Calculated density, longitudinal speed of sound and Poisson's ratio for crystals of space group I2_12_12_1 that contain phosphorus

Calculations with PBEsol in the unnamed code supplied the density, longitudinal speed of sound and Poisson's ratio shown for the 9 crystals of space group I2_12_12_1 that contain phosphorus in this table.

| crystal | density (g/cm³) | longitudinal speed of sound (km/s) | Poisson's ratio |
|---|---|---|---|
| MgPbAsP | 5.088 | 3.833 | 0.32 |
| MgSnAsP | 3.958 | 4.677 | 0.31 |
| MgSiAsP | 2.995 | 5.989 | 0.31 |
| MgGeAsP | 3.629 | 5.214 | 0.31 |
| CdSnAsP | 5.291 | 4.230 | 0.30 |
| CdAsP | 5.244 | 3.912 | 0.29 |
| ZnSnAsP | 5.103 | 4.755 | 0.27 |
| ZnGeSbP | 5.112 | 4.659 | 0.27 |
| PNO | 2.682 | 6.682 | 0.11 |

Sorting the table by longitudinal speed of sound shows the density changing in the opposite direction in most cases, if not in all. Among the crystals that break the pattern are CdSnAsP and MgPbAsP, where a higher longitudinal speed of sound for CdSnAsP (4.230 km/s against 3.833 km/s) goes with a higher density (5.291 g/cm³ against 5.088 g/cm³). A near match in longitudinal speed of sound (4.677 km/s for MgSnAsP, 4.659 km/s for ZnGeSbP) does not carry over to the density, which is 3.958 g/cm³ for MgSnAsP and 5.112 g/cm³ for ZnGeSbP.